Here we look at 9 crystals of three elements. Their degree of spin polarisation near the Fermi level, maximum atomic spin moment and density of states near the Fermi level were calculated with LDA+U in VASP 6.6.1 and are given in the table. Before these calculations, the structures were relaxed with a different method, PBEsol. The mean atomic mass in the table is not a result of the calculations. It follows directly from the formula.

| crystal | degree of spin polarisation (%) | mean atomic mass (u) | max. spin moment of an atom (μB) | DOS within 0.2 eV of the Fermi level (states/eV per atom) |
|---|---|---|---|---|
| GaCuO2 (P3m1) | 38.3 | 41 | 0.1 | 0.29 |
| Sr2RhO4 (I4/mmm) | 7.0 | 49 | 0.2 | 0.63 |
| TiTaO4 (Cmmm) | 55.1 | 49 | 0.4 | 0.46 |
| VNF (Cmmm) | 99.9 | 28 | 1.5 | 0.13 |
| Sr2CrO4 (I4/mmm) | 100.0 | 42 | 2.1 | 0.30 |
| VAsF (Cmmm) | 9.1 | 48 | 2.3 | 0.36 |
| DyMn2Si2 (I4/mmm) | 55.3 | 66 | 4.5 | 1.42 |
| DyNiSb (half-Heusler) | 98.1 | 114 | 4.9 | 2.44 |
| GdYGe2 (Amm2) | 3.2 | 98 | 7.0 | 0.53 |

Of the crystals in the table, GdYGe2 has the largest maximum atomic spin moment, at 7.0 μB, and GaCuO2 has the smallest maximum atomic spin moment, at 0.1 μB. Crystals with a higher mean atomic mass mostly have a larger maximum atomic spin moment as well. The tendency does not hold everywhere. Compare Sr2RhO4 and Sr2CrO4: the mean atomic mass is 49 u for Sr2RhO4 and 42 u for Sr2CrO4, while the maximum atomic spin moment is 0.2 μB for Sr2RhO4 and 2.1 μB for Sr2CrO4, so the maximum atomic spin moment of Sr2RhO4 is smaller. The 4 crystals that contain oxygen have a mean maximum atomic spin moment of 0.7 μB, the others one of 4.0 μB.